Table of effective electron mass and mean nearest-neighbour distance for crystals of four elements

Calculated effective electron mass and mean nearest-neighbour distance for 16 crystals of four elements. Method LDA, program VASP 6.6.1.

```
crystal              electron mass (mₑ)  mean nearest-neighbour distance (Å)
AlInCu2Te4 (I-4)                  0.066                                2.571
AlGa6InAs8 (I-42m)                0.033                                2.445
Al2Cu2Se3S (C2)                   0.140                                2.297
NaTaSO2 (P4/mmm)                  0.257                                2.212
SiGeSe2S2 (C2)                    0.477                                2.196
YScAl2N4 (Pmmm)                   0.196                                2.161
ZrTi2Pb3O9 (P4/mmm)               0.688                                2.111
Hf2SnPbO6 (Amm2)                  0.334                                2.057
Mg2HfPbO6 (Amm2)                  0.414                                1.962
Al2GaInN4 (P-42m)                 0.226                                1.931
Ag2SiTeO6 (R3)                    0.277                                1.915
VCdBiO6 (P-1)                     1.018                                1.894
ZrSi4GeN8 (R3m)                   0.404                                1.853
Li4TeSeO6 (P1)                    1.027                                1.843
YNbGe2O8 (I-4)                    2.102                                1.830
Li4Si3GeO10 (P1)                  0.611                                1.685
```

In most rows a larger mean nearest-neighbour distance goes with a smaller effective electron mass. Exception: SiGeSe2S2 has the larger mean nearest-neighbour distance (2.196 Å vs 1.931 Å for Al2GaInN4), but its effective electron mass is larger (0.477 mₑ vs 0.226 mₑ). One more deviation concerns ZrTi2Pb3O9 and Ag2SiTeO6. Of the two, ZrTi2Pb3O9 has the larger mean nearest-neighbour distance, 2.111 Å to 1.915 Å. Its effective electron mass (0.688 mₑ) is nevertheless larger than that of Ag2SiTeO6 (0.277 mₑ). The mean nearest-neighbour distance of Li4TeSeO6 (1.843 Å) is close to that of YNbGe2O8 (1.830 Å), but their effective electron mass values are 1.027 mₑ and 2.102 mₑ. Of all entries, AlInCu2Te4 has the largest mean nearest-neighbour distance and Li4Si3GeO10 the smallest (2.571 Å and 1.685 Å).